The table below lists the change in volume per atom, substitution energy and distance to the site's neighbours of 10 point defects in crystals that contain nitrogen, all calculated with MACE-MPA-0 in MACE.

| crystal | crystal structure | defect | change in volume (%) | substitution energy (eV) | mean distance to neighbours (Å) |
|---|---|---|---|---|---|
| Ge2SiN4 | I-42d | Al-doped, cell of 28 atoms | -0.795 | -2.01 | 1.88 |
| HfTiN2 | P4/mmm | V-doped, cell of 32 atoms | -1.606 | 1.33 | 2.17 |
| Zr7HfN8 | C2/m | Pb-doped, cell of 32 atoms | 2.289 | 6.32 | 2.45 |
| ScAlInN3 | P3m1 | Pb-doped, cell of 24 atoms | 2.203 | 2.16 | 2.40 |
| AlGa5N6 | P3m1 | Ge-doped, cell of 48 atoms | 3.173 | 5.08 | 2.26 |
| InN | wurtzite | Ga-doped, cell of 36 atoms | -1.797 | -0.88 | 2.01 |
| Hf3TiN4 | Pm-3m | Nb-doped, cell of 32 atoms | 0.562 | 1.46 | 2.32 |
| Ti2N | I4_1/amd | C-doped, cell of 30 atoms | 0.295 | 2.07 | 2.09 |
| ZrTi4N5 | R-3m | O-doped, cell of 40 atoms | 0.364 | -1.66 | 2.22 |
| Al5GaN6 | P3m1 | Sc-doped, cell of 48 atoms | 1.419 | 0.17 | 2.05 |

The highest substitution energy in this table is that of Pb-doped Zr7HfN8, 6.32 eV, while the lowest is that of Al-doped Ge2SiN4, -2.01 eV. There is a tendency here: the larger the distance to the site's neighbours, the higher the substitution energy. It does not hold for every pair. Compare O-doped ZrTi4N5 with C-doped Ti2N. Although O-doped ZrTi4N5 has the larger distance to the site's neighbours of the two (2.22 Å and 2.09 Å), its substitution energy of -1.66 eV is lower than the 2.07 eV of C-doped Ti2N. Among the crystals in the table, 3 contain hafnium. Their mean substitution energy is 3.04 eV, whereas the mean for the others is 0.70 eV.